The following 15 point defects in crystals that contain tungsten were calculated with PBE+D3(BJ) in the unnamed plane-wave code. The table gives their defect formation energy and maximum shift of a host atom.

| crystal | crystal structure | defect | defect formation energy (eV) | max. shift of a host atom (Å) |
|---|---|---|---|---|
| TaWMo2S8 | Imm2 | O interstitial, cell of 25 atoms | 0.36 | 0.6 |
| WMo3Se6S2 | Cm | Mo vacancy (site 1 of 3), cell of 23 atoms | 5.42 | 0.5 |
| NbWSe4 | P-6m2 | Cu interstitial, −2.4% biaxial strain in the (0001) plane, cell of 25 atoms | 0.57 | 0.2 |
| WMoTe4 | P2_1/m | H interstitial, cell of 25 atoms | 0.43 | 0.2 |
| TaWS4 | P-3m1 | S-on-W antisite, cell of 48 atoms | 5.91 | 0.1 |
| VWSeS3 | P3m1 | V vacancy, cell of 23 atoms | 5.39 | 0.1 |
| NbW3Se6S2 | Cm | O interstitial, cell of 25 atoms | −0.09 | 0.1 |
| W4Se5S3 | Cm | S vacancy (site 1 of 3), cell of 23 atoms | 3.64 | 0.1 |
| W2SeS3 | P3m1 | Se vacancy, cell of 23 atoms | 2.78 | 0.1 |
| W4SeS7 | P3m1 | W vacancy (site 4 of 4), cell of 47 atoms | 6.36 | 0.1 |
| WMoS4 | P-3m1 | W vacancy, cell of 47 atoms | 6.43 | 0.1 |
| NbWO4 | P-6m2 | O vacancy (next to 3 Nb), cell of 23 atoms | 4.51 | 0.1 |
| VW3S8 | Pmm2 | V-on-W antisite (site 2 of 3), cell of 24 atoms | 0.00 | 0.1 |
| NbWSeS3 | P3m1 | S vacancy (site 1 of 3), cell of 23 atoms | 3.83 | 0.0 |
| WMoSe3S | Cm | W-on-Mo antisite (next to 3 S and 3 Se), cell of 24 atoms | 0.27 | 0.0 |

The maximum shift of a host atom and the defect formation energy show no clear relation in this table. The largest and smallest values of defect formation energy are found for the W vacancy in WMoS4 (6.43 eV) and the O interstitial in NbW3Se6S2 (−0.09 eV) respectively. Defect energies are given for neutral defects, with atoms exchanged with the pure elements.